Results: lattice parameter a and Young's modulus of crystals of space group Fmm2

Calculated values of lattice parameter a and Young's modulus are given for 7 crystals of space group Fmm2. All calculations were carried out in UPET 0.3.1 at the PET-OMat-S+D3(BJ) level.

| crystal | a (Å) | Young's modulus (GPa) |
|---|---|---|
| Zn4BeCdHg2Te4Se4 | 8.478 | 52 |
| Cs2MnH3F3 | 8.491 | 14 |
| Mg2Hg2SeS3 | 8.319 | 40 |
| Zn2Cd2SeS3 | 7.966 | 61 |
| Ti4BrN4Cl3 | 6.541 | 86 |
| Mg2Hg2Se3S | 8.519 | 38 |
| Zn2Cd2Se3S | 8.165 | 55 |

The Young's moduli roughly run against the lattice parameters a, with the lower Young's moduli found mostly among the crystals of larger lattice parameter a. A counterexample is Zn4BeCdHg2Te4Se4, whose lattice parameter a (8.478 Å) is larger than that of Mg2Hg2SeS3 (8.319 Å) but whose Young's modulus (52 GPa) is higher than the value for Mg2Hg2SeS3 (40 GPa). The lowest Young's modulus was calculated for Cs2MnH3F3, 14 GPa, whereas Ti4BrN4Cl3 reaches the highest Young's modulus in the set, 86 GPa.